### Formation energy and Young's modulus in a set of crystals of three elements

The following table holds calculated values. It gives the formation energy and Young's modulus for 8 crystals of three elements. The calculations used SevenNet-l3i5 in SevenNet 0.13.0.

| crystal | formation energy (eV/atom) | Young's modulus (GPa) |
|---|---|---|
| LuTeF (R-3m) | -2.51 | 58 |
| InSbF6 (R-3) | -2.30 | 15 |
| K2WCl6 (Fm-3m) | -1.41 | 10 |
| Ag8OF3 (P-3m1) | -0.55 | 52 |
| MgNi4Si (P-6m2) | -0.31 | 101 |
| CaAl2C2 (P-3m1) | -0.28 | 215 |
| Nb2WMo3 (Cmm2) | -0.08 | 124 |
| FeCoNi (Pmm2) | -0.03 | 191 |

Crystals with a higher formation energy mostly have a higher Young's modulus as well. K2WCl6 and LuTeF go against this tendency. The formation energy of K2WCl6 is higher, at -1.41 eV/atom against -2.51 eV/atom. Yet its Young's modulus is lower, at 10 GPa against 58 GPa. The highest Young's modulus belongs to CaAl2C2. The lowest Young's modulus belongs to K2WCl6. Consider the 3 crystals that contain fluorine. Their Young's modulus has a mean of 42 GPa. The other crystals have a mean Young's modulus of 128 GPa.